This table contains 9 crystals that contain aluminium with their electronic permittivity and effective electron mass, calculated with PBEsol in VASP. Calculations like these do not establish that every listed crystal can be made. Some are known only on paper.

| crystal | electronic relative permittivity | electron mass (mₑ) |
|---|---|---|
| AlGaInN3 (P2_1) | 6.0 | 0.18 |
| AlGaAsP (Pmm2) | 10.4 | 0.31 |
| LuAl2BiO6 (Fm-3m) | 6.2 | 0.24 |
| Al4InN5 (R3m) | 5.3 | 0.28 |
| YAlS3 (R-3c) | 8.3 | 0.66 |
| Al2Se2S (Imm2) | 5.8 | 0.37 |
| Sc3AlN4 (P-6m2) | 7.2 | 0.45 |
| RbKAl2F8 (Cmmm) | 2.1 | 0.51 |
| ZnAl2Se4 (I-4) | 6.6 | 0.19 |

Electronic permittivity: maximum 10.4 for AlGaAsP, minimum 2.1 for RbKAl2F8. Effective electron mass and electronic permittivity show no clear relation in this table.